**Mean nearest-neighbour distance and surface energy across films that contain gold**

Calculated mean nearest-neighbour distance and surface energy for 17 films that contain gold. Method: EAM. Code: LAMMPS.

```
crystal        crystal structure    film  mean nearest-neighbour distance (Å)  surface energy (J/m²)
TiAu4(100)                  I4/m   9.7 Å                                2.785                   1.18
AuPt3(001)                  C2/c   9.1 Å                                2.756                   1.07
AgAu4(001)                  Immm  22.1 Å                                2.807                   1.22
Ag2Au(0001)            CdI2 type   7.2 Å                                2.845                   0.78
AgAu(11-20)              WC type   4.3 Å                                2.704                   1.16
Au5Pt(100)                  C2/m  21.2 Å                                2.820                   0.33
AgAu3(010)                  C2/m   7.2 Å                                2.731                   1.14
Au4Pd(001)                  C2/m  18.0 Å                                2.788                   1.14
Ag5Au4(110)               I4/mmm  18.3 Å                                2.809                   1.22
CuAu2Pt3(100)               C2/m   8.5 Å                                2.638                   1.88
TiAu3(100)                I4/mmm   6.4 Å                                2.819                   1.06
AuPt(110)                 P4/mmm  10.1 Å                                2.728                   1.46
CoCuAuPt(110)               Pmm2   8.9 Å                                2.570                   1.72
Ta8Au(001)                I4/mmm   6.8 Å                                2.758                   2.14
Ag3Au(11-20)                R-3m   8.8 Å                                2.782                   1.10
AuW(110)               CsCl type  13.6 Å                                2.785                   1.09
AuPd(100)                 P4/nmm   8.6 Å                                2.698                   1.43
```

The mean nearest-neighbour distance of Ag2Au(0001) is the largest here, 2.845 Å. That of CoCuAuPt(110) is the smallest, 2.570 Å. Most crystals here follow one pattern. The higher the surface energy, the smaller the mean nearest-neighbour distance. A few break it. One case that does not fit: Ag5Au4(110) against AuPt3(001). The surface energy of Ag5Au4(110) is higher (1.22 J/m² against 1.07 J/m²). Its mean nearest-neighbour distance is larger (2.809 Å against 2.756 Å).